## Computed values for crystals that contain titanium: band gap and volume per atom

For 10 crystals that contain titanium, the band gap and volume per atom were calculated with PBE+U, using SIESTA, and are collected in the table below.

| crystal | band gap (eV) | volume per atom (Å³) |
|---|---|---|
| TiO2 (Fd-3m) | 3.47 | 25.545 |
| Ti2SnO6 (C222) | 3.27 | 21.730 |
| Sr2HfTiO6 (Fm-3m) | 2.72 | 13.305 |
| TiO2 (Pbcn) | 2.67 | 10.674 |
| ZrTi3O8 (C222) | 2.57 | 12.741 |
| ZrTiPb2O6 (I4mm) | 2.44 | 13.879 |
| TiO2 (P4_2/mnm) | 2.14 | 10.966 |
| Ba3Ti2SnO9 (P4/mmm) | 1.71 | 13.755 |
| ZrHf2TiSe8 (P-42m) | 0.41 | 23.615 |
| ZrTi3S5O3 (Amm2) | 0.00 | 18.126 |

The volume per atom does not rise or fall with the band gap in any consistent manner here. With 25.545 Å³, the volume per atom of TiO2 (Fd-3m) is the largest in the table. The volume per atom of TiO2 (Pbcn), 10.674 Å³, is the smallest.